I calculated the band gaps of 8 crystals that contain silicon with PBEsol0, using VASP, and put the results in the table below. The structures were relaxed beforehand with PBEsol, not with the method used for these values. The mean atomic mass column comes straight from the chemical formula, not from the calculations.

\begin{tabular}{lrrr}
\hline
crystal & structure & band gap (eV) & mean atomic mass (u) \\
\hline
HfSiO4 & Cmmm & 4.146 & 45.1 \\
HfSiO4 & I4\_1/amd & 7.890 & 45.1 \\
ZrHfSi2O8 & I-4m2 & 7.346 & 37.8 \\
TiSiC2 & P-4m2 & 2.261 & 25.0 \\
Mg2TiSiO6 & R3 & 5.974 & 22.1 \\
SiC & P6\_3mc & 3.859 & 20.0 \\
SiC & P3m1 & 3.606 & 20.0 \\
SiO2 & P4\_2/mnm & 8.001 & 20.0 \\
\hline
\end{tabular}

- The band gap ranges from 2.261 eV for TiSiC2 up to 8.001 eV for SiO2.
- The band gap tells you little about the mean atomic mass in this table. I don't see a consistent pattern.
- Averaged over the 5 crystals that contain oxygen, the band gap is 6.671 eV. For the rest it is 3.242 eV.
- The band gap of HfSiO4 (I4_1/amd) (7.890 eV) is very close to that of SiO2 (8.001 eV). Their mean atomic mass is not: I get 45.1 u and 20.0 u.